Calculated mean nearest-neighbour distance, effective hole mass and minimum direct gap of crystals of space group C2/c

Calculations with PBE in VASP were carried out for 13 crystals of space group C2/c, and the resulting mean nearest-neighbour distance, effective hole mass and minimum direct gap are collected below. The mean atomic mass is not a result of the calculations but follows from the formula.

```json
[
  {"crystal": "AuSbS2", "mean nearest-neighbour distance (Å)": 2.3824, "hole mass (mₑ)": 1.3, "minimum direct gap (eV)": 1.5, "mean atomic mass (u)": 96},
  {"crystal": "Li6Hf2O7", "mean nearest-neighbour distance (Å)": 2.0072, "hole mass (mₑ)": 1.2, "minimum direct gap (eV)": 4.5, "mean atomic mass (u)": 34},
  {"crystal": "GaAuO3", "mean nearest-neighbour distance (Å)": 1.9903, "hole mass (mₑ)": 1.2, "minimum direct gap (eV)": 1.6, "mean atomic mass (u)": 63},
  {"crystal": "TaBiSe4", "mean nearest-neighbour distance (Å)": 2.5662, "hole mass (mₑ)": 0.4, "minimum direct gap (eV)": 0.8, "mean atomic mass (u)": 118},
  {"crystal": "TaNbH2O6", "mean nearest-neighbour distance (Å)": 1.5077, "hole mass (mₑ)": 1.8, "minimum direct gap (eV)": 3.8, "mean atomic mass (u)": 37},
  {"crystal": "SrC2", "mean nearest-neighbour distance (Å)": 1.7633, "hole mass (mₑ)": 2.9, "minimum direct gap (eV)": 2.6, "mean atomic mass (u)": 37},
  {"crystal": "AlAuO3", "mean nearest-neighbour distance (Å)": 1.9448, "hole mass (mₑ)": 1.8, "minimum direct gap (eV)": 1.7, "mean atomic mass (u)": 54},
  {"crystal": "Cd2As3I", "mean nearest-neighbour distance (Å)": 2.6358, "hole mass (mₑ)": 0.5, "minimum direct gap (eV)": 1.1, "mean atomic mass (u)": 96},
  {"crystal": "NaMgBO3", "mean nearest-neighbour distance (Å)": 1.6960, "hole mass (mₑ)": 1.6, "minimum direct gap (eV)": 3.6, "mean atomic mass (u)": 18},
  {"crystal": "Rb3GaP2", "mean nearest-neighbour distance (Å)": 2.8171, "hole mass (mₑ)": 1.8, "minimum direct gap (eV)": 1.2, "mean atomic mass (u)": 65},
  {"crystal": "Zn2As3I", "mean nearest-neighbour distance (Å)": 2.5357, "hole mass (mₑ)": 0.5, "minimum direct gap (eV)": 1.2, "mean atomic mass (u)": 80},
  {"crystal": "Li5TiP3", "mean nearest-neighbour distance (Å)": 2.4462, "hole mass (mₑ)": 1.1, "minimum direct gap (eV)": 0.8, "mean atomic mass (u)": 19},
  {"crystal": "Si5Sn3", "mean nearest-neighbour distance (Å)": 2.4606, "hole mass (mₑ)": 0.2, "minimum direct gap (eV)": 0.6, "mean atomic mass (u)": 62}
]
```

Values of the effective hole mass range from 0.2 mₑ for Si5Sn3 to 2.9 mₑ for SrC2. The effective hole mass and the minimum direct gap tend to rise together, with a larger effective hole mass usually accompanied by a larger minimum direct gap. An exception is seen for Rb3GaP2 and Li6Hf2O7: Rb3GaP2 has the larger effective hole mass of the two (1.8 mₑ against 1.2 mₑ), yet its minimum direct gap is smaller (1.2 eV against 4.5 eV).